We consider 8 crystals of space group I-43m. Their density, band gap and mean nearest-neighbour distance were computed in Quantum ESPRESSO at the PBE level and are listed below. Unlike the other columns, the mean atomic mass requires no calculation. The formula determines it.

| crystal | density (g/cm³) | band gap (eV) | mean nearest-neighbour distance (Å) | mean atomic mass (u) |
|---|---|---|---|---|
| TaTl3Se4 | 7.04 | 2.3 | 2.74 | 139 |
| NbTl3Se4 | 6.53 | 2.1 | 2.74 | 128 |
| VTl3Se4 | 6.59 | 1.6 | 2.65 | 122 |
| Co | 8.82 | 0.0 | 2.31 | 59 |
| Cr | 7.27 | 0.0 | 2.37 | 52 |
| Al6Cd4SO12 | 3.87 | 2.7 | 1.89 | 36 |
| Si | 2.08 | 1.3 | 2.36 | 28 |
| Mg4Al6SO12 | 2.50 | 4.1 | 1.85 | 21 |

On the whole, the mean nearest-neighbour distance is larger where the mean atomic mass is higher. This is a tendency, not a law. Co is an exception. Its mean atomic mass is higher than that of Cr (59 u against 52 u). Yet its mean nearest-neighbour distance, 2.31 Å, is smaller than that of Cr, 2.37 Å.

Volumes from PBE tend to be slightly too large compared with measurement. As a consequence, densities come out slightly too low.